We calculated the densities of 15 crystals of two elements with r2SCANh, using VASP 6.6.1. The table collects the results. Mean atomic mass is given for reference. It is determined by the formula, not computed.

| crystal | structure | mean atomic mass (u) | density (g/cm³) |
|---|---|---|---|
| HgTe | zinc blende | 164.09 | 7.7 |
| CeO2 | fluorite | 57.37 | 7.2 |
| La2O3 | P-3m1 | 65.16 | 6.6 |
| ZnTe | P6_422 | 96.49 | 6.2 |
| SnSe | rock salt | 98.84 | 6.1 |
| SrO | CsCl type | 51.81 | 5.8 |
| InAs | zinc blende | 94.87 | 5.6 |
| GaAs | zinc blende | 72.32 | 5.3 |
| BeTe | zinc blende | 68.31 | 5.0 |
| InP | zinc blende | 72.90 | 4.7 |
| ZnS | P6_3mc | 48.72 | 4.1 |
| CaSe | rock salt | 59.52 | 3.8 |
| AlN | wurtzite | 20.49 | 3.3 |
| BP | zinc blende | 20.89 | 3.0 |
| AlP | zinc blende | 28.98 | 2.4 |

- The density ranges from 2.4 g/cm³ for AlP up to 7.7 g/cm³ for HgTe.
- Crystals with a higher density mostly have a higher mean atomic mass too.
- Compare CeO2 and InAs. The density of CeO2 is higher, 7.2 g/cm³ against 5.6 g/cm³, but its mean atomic mass is lower: 57.37 u against 94.87 u.
- Compared with CeO2, InAs has heavier atoms and still the lower density. That follows from the room its atoms take up, 28.155 Å³ against 13.223 Å³, since density is mean atomic mass divided by volume per atom.
- Another pair that does not fit is SrO and InP. With 5.8 g/cm³ against 4.7 g/cm³, SrO has the higher density. Its mean atomic mass, however, is lower: 51.81 u for SrO against 72.90 u for InP.
- The atoms of InP are heavier, yet InP is the less dense of the two. The reason is volume: each atom takes up 25.531 Å³ in InP, against 14.949 Å³ in SrO. Density is mean atomic mass over volume per atom, so the extra room outweighs the extra mass.
- Of the crystals here, 3 contain phosphorus. The density averages 3.4 g/cm³ among them and 5.6 g/cm³ among the rest.